The table below has 7 single layers in it. The columns are ionisation energy, band gap and electron affinity. None of it is measured. It all comes from rSCAN runs in VASP. The geometries here were relaxed with r2SCAN+D3(BJ) first. These calculations used them as they were.

```
crystal,ionisation energy (eV),band gap (eV),electron affinity (eV)
SnS2,7.2,1.961,5.19
CuCl2,7.2,0.777,6.38
Hf2SnS6,7.0,1.439,5.52
Mg4I5Br3,6.8,4.305,2.49
Hf2TiS6,6.6,0.863,5.69
HfSeS,6.2,1.204,5.02
Hf3Se5S,6.1,1.065,4.99
```

Which crystal has the largest band gap? That's Mg4I5Br3, at 4.305 eV. The smallest belongs to CuCl2, at 0.777 eV. Now compare the band gap with the electron affinity. A larger band gap mostly comes with a smaller electron affinity.

The trend isn't perfect. Compare SnS2 with Hf3Se5S. Band gap: 1.961 eV and 1.065 eV. Electron affinity: 5.19 eV and 4.99 eV. So SnS2 has the larger band gap, but its electron affinity is larger. Mean band gap: 1.143 eV for the 4 crystals that contain hafnium, 2.348 eV for the others.